**Calculated effective electron mass, effective hole mass, band gap and density of crystals of 5 elements**

The table that follows reports the effective electron mass, effective hole mass, band gap and density of 14 crystals of 5 elements, each calculated with PBE in VASP. Measured band gaps are usually larger than those obtained with PBE. Because PBE usually overestimates volumes slightly, the densities derived from it are slightly too low. Calculations of this kind do not show whether all of these crystals can be made, and some of them exist only on paper.

| crystal | structure | electron mass (mₑ) | hole mass (mₑ) | band gap (eV) | density (g/cm³) |
|---|---|---|---|---|---|
| MgSc3HfIn3O12 | C2 | 0.49 | 3.485 | 2.5 | 4.90 |
| YTaNbAlO8 | P2 | 3.86 | 1.892 | 3.4 | 6.09 |
| Li4AlGa2InO8 | C2 | 0.43 | 1.800 | 2.8 | 3.80 |
| K4NbVAg2S8 | F222 | 3.74 | 1.565 | 1.4 | 2.85 |
| SrLiLaSn3O9 | P3m1 | 0.20 | 1.408 | 1.0 | 5.92 |
| CsRbKScH6 | F-43m | 0.83 | 1.320 | 2.9 | 2.55 |
| W2Pb6Br3ClO10 | Amm2 | 1.61 | 0.973 | 2.5 | 7.70 |
| CsRbCa2Y2Te6 | Amm2 | 0.85 | 0.946 | 1.4 | 4.15 |
| KLaTaBiO6 | P4mm | 0.38 | 0.878 | 1.7 | 6.64 |
| Al3GaIn2P3N3 | Cm | 0.15 | 0.443 | 0.8 | 4.23 |
| Ga4Ag4TeSeS6 | P1 | 0.11 | 0.306 | 0.7 | 4.88 |
| Al4GaInAs4P2 | Pmm2 | 0.11 | 0.216 | 1.3 | 3.85 |
| Zn3Cd3Te2Se2S2 | Pc | 0.08 | 0.192 | 0.6 | 5.15 |
| Cs2SnPbI3Cl3 | Pmmm | 0.21 | 0.133 | 1.1 | 4.03 |

The band gap and the effective electron mass largely move together, so a larger band gap mostly comes with a larger effective electron mass. The trend does not hold for Li4AlGa2InO8 and K4NbVAg2S8. Although the band gap of Li4AlGa2InO8, 2.8 eV, is larger than that of K4NbVAg2S8, 1.4 eV, its effective electron mass is smaller, at 0.43 mₑ against 3.74 mₑ. The values of the effective electron mass span from 0.08 mₑ, found for Zn3Cd3Te2Se2S2, to 3.86 mₑ, found for YTaNbAlO8.